The values below are calculated, not measured. They give the density and volume per atom of 20 crystals of two elements, from optB88-vdW runs in SIESTA 5.4.2. The mean atomic mass needs no calculation. The formula fixes it.

```
crystal     structure  density (g/cm³)  volume per atom (Å³)  mean atomic mass (u)
BeS       zinc blende            2.360                14.452                  20.5
TiO2             Pbcn            4.241                10.423                  26.6
TiS3           P2_1/m            3.189                18.751                  36.0
RuO2           rutile            6.892                10.687                  44.4
Ti5Nb            Pmmm            5.314                17.303                  55.4
FeCo        CsCl type            8.279                11.511                  57.4
ZrS            P4/nmm            5.648                18.123                  61.6
Rb2S     antifluorite            2.914                38.564                  67.7
TiSe2            R-3m            4.809                23.690                  68.6
NaSb         P6_3/mmc            3.276                36.681                  72.4
NaSb           P2_1/c            4.001                30.036                  72.4
CoRu             R-3m           10.682                12.437                  80.0
In2O            Pn-3m            5.696                23.870                  81.9
SrSe        rock salt            4.477                30.895                  83.3
CuAg          WC type            9.421                15.107                  85.7
Ni3Sn4           C2/m            8.286                18.635                  93.0
GeTe        NiAs type            5.726                29.033                 100.1
RhRu             R-3m           12.054                14.050                 102.0
PdTe2       CdI2 type            7.728                25.900                 120.5
VIr3         P6_3/mmc           18.425                14.140                 156.9
```

The density ranges from 2.360 g/cm³ for BeS to 18.425 g/cm³ for VIr3. The density and the mean atomic mass tend to rise together. A higher density usually comes with a higher mean atomic mass. Compare FeCo and SrSe: density 8.279 g/cm³ and 4.477 g/cm³, mean atomic mass 57.4 u and 83.3 u. Here the crystal with the higher density has the lower mean atomic mass, against the trend. SrSe is less dense than FeCo because its atoms take up more room. The volume per atom is 30.895 Å³ for SrSe and 11.511 Å³ for FeCo. This is enough to outweigh the heavier atoms of SrSe, since density is mass per atom over volume per atom. A further case does not fit either. For RuO2 the density is 6.892 g/cm³, and for NaSb (P6_3/mmc) it is 3.276 g/cm³. The density of RuO2 is therefore higher. Its mean atomic mass, however, is lower: 44.4 u for RuO2 and 72.4 u for NaSb (P6_3/mmc). In NaSb (P6_3/mmc) each atom takes up 36.681 Å³. In RuO2 it takes up 10.687 Å³. This difference explains why NaSb (P6_3/mmc) is the less dense crystal, even with its heavier atoms. Density is simply mean atomic mass divided by volume per atom. Split the table in two. The 4 crystals that contain sulfur have a mean density of 3.528 g/cm³. The remaining ones average 7.457 g/cm³.